For 10 films with (0001) faces, this entry gives mean nearest-neighbour distance and surface energy as obtained from PET-MAD-S 1.6 calculations in UPET.

```
crystal,crystal structure,film,mean nearest-neighbour distance (Å),surface energy (J/m²)
Ag(0001),hcp,4.8 Å,2.902,0.90
Pt2Bi3Sb(0001),R-3,7.9 Å,2.852,0.61
Pd(0001),P6_3/mmc,15.8 Å,2.758,1.53
Mg3Au(0001),P6_3/mmc,17.0 Å,2.742,0.95
Ti4Al3(0001),P6_3/m,9.0 Å,2.721,1.80
Rh(0001),hcp,8.8 Å,2.649,2.33
Ga3Pt2(0001),P-3m1,5.2 Å,2.566,1.15
VSi2(0001),P6_222,8.5 Å,2.458,2.35
Mn3Ir(0001),P6_3/mmc,4.0 Å,2.330,2.77
GaP(0001),R-3m,19.3 Å,2.319,1.55
```

A higher surface energy goes, on the whole, with a smaller mean nearest-neighbour distance. Compared with Ga3Pt2(0001), Ti4Al3(0001) has a higher surface energy, 1.80 J/m² against 1.15 J/m². Even so, its mean nearest-neighbour distance of 2.721 Å is larger than that of Ga3Pt2(0001), 2.566 Å. In this set the surface energy is highest for Mn3Ir(0001) (2.77 J/m²) and lowest for Pt2Bi3Sb(0001) (0.61 J/m²).